Here we present isotopically pure lattice thermal conductivity at 300 K and lattice parameter a for 7 crystals of space group I-4m2 that contain arsenic, all calculated with r2SCAN in the unnamed code.

```
crystal,"lattice thermal conductivity at 300 K, single isotopes (W/(m K))",a (Å)
In2CuAsTe2,8.89,4.383
Al2In3As5,15.85,4.193
Al3Ga2As5,39.01,4.016
In2CuAsSe2,7.34,4.211
GaIn2As3,17.14,4.207
GaIn2SbAs2,10.05,4.320
Ga3SbAs2,24.18,4.124
```

As a general tendency, the lattice parameter a is smaller in crystals whose isotopically pure lattice thermal conductivity at 300 K is higher. An exception appears for In2CuAsTe2 and In2CuAsSe2, where In2CuAsTe2 has the higher isotopically pure lattice thermal conductivity at 300 K (8.89 W/(m K) against 7.34 W/(m K)) but a larger lattice parameter a (4.383 Å against 4.211 Å). The mean isotopically pure lattice thermal conductivity at 300 K comes to 22.59 W/(m K) across the 4 crystals that contain gallium, and to 10.69 W/(m K) across the others. Al3Ga2As5 shows the highest isotopically pure lattice thermal conductivity at 300 K in the table, at 39.01 W/(m K), while In2CuAsSe2 shows the lowest, at 7.34 W/(m K).